The table below lists the volume per atom, density of states near the Fermi level, Fermi velocity and formation energy of 9 crystals with the half-Heusler structure, calculated with rSCAN in GPAW.

| crystal | volume per atom (Å³) | DOS within 0.2 eV of the Fermi level (states/eV per atom) | mean Fermi velocity (×10⁵ m/s) | formation energy (eV/atom) |
|---|---|---|---|---|
| ZnAlAu | 18.173 | 0.33 | 12.5 | -0.296 |
| ZnAlPd | 16.985 | 0.39 | 10.8 | -0.426 |
| ZnAlPt | 17.100 | 0.38 | 10.3 | -0.664 |
| AlCuPt | 15.568 | 0.38 | 9.6 | -0.287 |
| LuCdSn | 26.120 | 0.59 | 6.4 | -0.167 |
| LuHgSn | 26.683 | 0.59 | 6.2 | -0.248 |
| ZnAlCo | 14.530 | 0.53 | 5.7 | 0.078 |
| NiMoSi | 14.430 | 0.44 | 1.7 | -0.028 |
| VNiSi | 13.485 | 1.16 | 1.4 | -0.373 |

Crystals with a higher Fermi velocity mostly have a lower density of states near the Fermi level. One pair that goes against it is LuCdSn (Fermi velocity 6.4 ×10⁵ m/s, density of states near the Fermi level 0.59 states/eV per atom) and NiMoSi (Fermi velocity 1.7 ×10⁵ m/s, density of states near the Fermi level 0.44 states/eV per atom). LuCdSn has the higher Fermi velocity, yet its density of states near the Fermi level is higher. Averaged over the 5 crystals that contain aluminium, the density of states near the Fermi level is 0.40 states/eV per atom. The remaining crystals average 0.69 states/eV per atom.